Included here are 8 crystals that contain tellurium, each with its bulk modulus, shear modulus and Poisson's ratio. The calculations were carried out in LAMMPS at the Stillinger-Weber level.

| crystal | structure | bulk modulus (GPa) | shear modulus (GPa) | Poisson's ratio |
|---|---|---|---|---|
| Hg8Te6SeS | Pmm2 | 45 | 15 | 0.351 |
| Hg4TeSe2S | P-42m | 52 | 18 | 0.343 |
| Zn4Te3S | Cc | 75 | 28 | 0.333 |
| Zn2CdHgTe4 | I-4 | 48 | 19 | 0.327 |
| ZnCdTe2 | Pmc2_1 | 47 | 20 | 0.315 |
| ZnCd3Te4 | P3m1 | 46 | 20 | 0.309 |
| Cd3HgTe2Se2 | P3m1 | 47 | 22 | 0.296 |
| Cd4TeSe2S | P-42m | 52 | 29 | 0.263 |

There is a broad tendency for a higher shear modulus to go with a lower Poisson's ratio. The trend does not hold for Zn4Te3S and ZnCd3Te4. Although Zn4Te3S has the higher shear modulus of the two (28 GPa versus 20 GPa), its Poisson's ratio of 0.333 is higher than that of ZnCd3Te4 (0.309). Taking only the 5 crystals that contain cadmium, the mean Poisson's ratio comes to 0.302. The other crystals give a mean of 0.342. Of the crystals listed, Cd4TeSe2S has the lowest Poisson's ratio (0.263) and Hg8Te6SeS the highest (0.351). Please bear in mind that some of these crystals exist only on paper, and calculations like these do not show which can be made.